The mean nearest-neighbour distance and bulk modulus of crystals that contain manganese

For 6 crystals that contain manganese, the mean nearest-neighbour distance and bulk modulus were calculated with PBEsol, using VASP, and are collected in the table below.

| crystal | structure | mean nearest-neighbour distance (Å) | bulk modulus (GPa) |
|---|---|---|---|
| Mn3Fe | Cu3Au type | 2.4349 | 313.3 |
| Mn2GaNiN | P4/mmm | 2.0213 | 219.9 |
| MnCoNi6 | P4/mmm | 2.4483 | 213.8 |
| Ba2MnTeO6 | Fm-3m | 2.1677 | 133.2 |
| MnNiSb | half-Heusler | 2.5200 | 127.5 |
| MnInCl3 | R3m | 2.5879 | 34.1 |

No crystal in the table has a mean nearest-neighbour distance above that of MnInCl3, which is 2.5879 Å, and none has one below that of Mn2GaNiN, which is 2.0213 Å. On the whole, the mean nearest-neighbour distance and the bulk modulus move in opposite directions: where the mean nearest-neighbour distance is larger, the bulk modulus is mostly lower. An exception can be seen in Mn3Fe and Mn2GaNiN. With a mean nearest-neighbour distance of 2.4349 Å against 2.0213 Å, Mn3Fe has the larger mean nearest-neighbour distance, and still its bulk modulus is higher: 313.3 GPa against 219.9 GPa for Mn2GaNiN.